Using SIESTA 5.4.2 with vdW-DF-cx, we calculated the ionisation energy, electron affinity and band gap for 8 films with (11-20) faces. The table shows what came out. The calculations start from structures that had already been relaxed with r2SCAN.

```
crystal	crystal structure	film	ionisation energy (eV)	electron affinity (eV)	band gap (eV)
Al2GaIn2As5(11-20)	R3m	8.3 Å	5.08	3.839	1.240
InP(11-20)	wurtzite	8.4 Å	5.36	3.769	1.588
Al4SbAs2P(11-20)	P3m1	10.2 Å	4.91	3.757	1.150
GaInP2(11-20)	P3m1	8.0 Å	5.32	3.618	1.697
MgZnSeS(11-20)	R3m	8.0 Å	6.10	3.285	2.812
GaBN2(11-20)	P3m1	7.2 Å	5.23	3.158	2.069
SiGeSn(11-20)	P3m1	4.2 Å, H-capped	4.92	2.924	1.992
ScAl3N4(11-20)	P3m1	8.0 Å	4.86	2.318	2.543
```

The band gap spans from 1.150 eV for Al4SbAs2P(11-20) to 2.812 eV for MgZnSeS(11-20). Crystals with a larger band gap mostly have a smaller electron affinity.

Not every pair fits. MgZnSeS(11-20) has a band gap of 2.812 eV and SiGeSn(11-20) one of 1.992 eV, so the band gap of MgZnSeS(11-20) is larger, but the electron affinity of MgZnSeS(11-20) is larger: 3.285 eV, compared with 2.924 eV for SiGeSn(11-20). Taking only the 3 crystals that contain phosphorus, we get a mean band gap of 1.478 eV. The other crystals give 2.131 eV.